## Band gap, shear modulus and transverse speed of sound calculated for crystals of four elements

This table reports the band gap, shear modulus and transverse speed of sound of 12 crystals of four elements, calculated with r2SCAN using the unnamed plane-wave code. No calculation is involved in the mean atomic mass, which follows from the composition given by the formula.

```
crystal      structure  band gap (eV)  shear modulus (GPa)  mean atomic mass (u)  transverse speed of sound (km/s)
Ta3Mo3C5N           P2            0.0               205.85                 75.40                             4.215
Ba2TaAlO6        Fm-3m            4.1               104.93                 57.86                             3.721
Ta2NbSiC4         P3m1            0.0                87.95                 66.37                             3.238
Si7Ge3SnC5          Cm            0.0                78.86                 37.08                             4.314
Al5Ga3As4N4         Cm            0.0                45.92                 43.74                             3.243
TiSnP2N6          Imm2            1.2                44.81                 31.26                             3.389
GeSnPb2Se4      P4/mmm            0.0                32.62                115.20                             2.161
AlInBiAs            Pm            0.0                26.13                106.43                             2.108
InCuSeS           Pmm2            0.2                25.01                 72.35                             2.180
ZnCd3SeS3         Amm2            1.6                19.39                 72.22                             1.997
ZnCd2HgTe4          Cm            0.7                15.98                125.15                             1.606
RbSn2AsBr2       P-6m2            0.0                12.10                 92.94                             1.594
```

In most cases, a higher shear modulus goes together with a higher transverse speed of sound. Compared with Si7Ge3SnC5, Ba2TaAlO6 has a higher shear modulus (104.93 GPa vs. 78.86 GPa) and still a lower transverse speed of sound (3.721 km/s vs. 4.314 km/s), contrary to the trend. Among these crystals, Si7Ge3SnC5 has the highest transverse speed of sound, 4.314 km/s, and RbSn2AsBr2 the lowest transverse speed of sound, 1.594 km/s.